For 7 crystals that contain sulfur, the minimum direct gaps were calculated with G0W0@PBE using ABINIT, and the results are given in the following table. The structures used here had previously been relaxed with r2SCAN+D3(BJ). No calculation was needed for the mean atomic mass, which was derived from the formula of each crystal.

```json
[
  {"crystal": "MoTeS (P6_3mc)", "minimum direct gap (eV)": 1.76, "mean atomic mass (u)": 85.20},
  {"crystal": "HfTiS4 (P3m1)", "minimum direct gap (eV)": 1.56, "mean atomic mass (u)": 59.10},
  {"crystal": "ZrHfS4 (P3m1)", "minimum direct gap (eV)": 2.61, "mean atomic mass (u)": 66.33},
  {"crystal": "WTeS (P6_3mc)", "minimum direct gap (eV)": 1.96, "mean atomic mass (u)": 114.50},
  {"crystal": "HfSnS4 (P3m1)", "minimum direct gap (eV)": 2.81, "mean atomic mass (u)": 70.91},
  {"crystal": "WMoSe2S2 (Pm)", "minimum direct gap (eV)": 1.91, "mean atomic mass (u)": 83.64},
  {"crystal": "HfPtS4 (P2/m)", "minimum direct gap (eV)": 1.78, "mean atomic mass (u)": 83.64}
]
```

The values did not reveal any clear connection between the minimum direct gap and the mean atomic mass. No crystal in the table exceeded HfSnS4 in minimum direct gap (2.81 eV), and none fell below HfTiS4 (1.56 eV).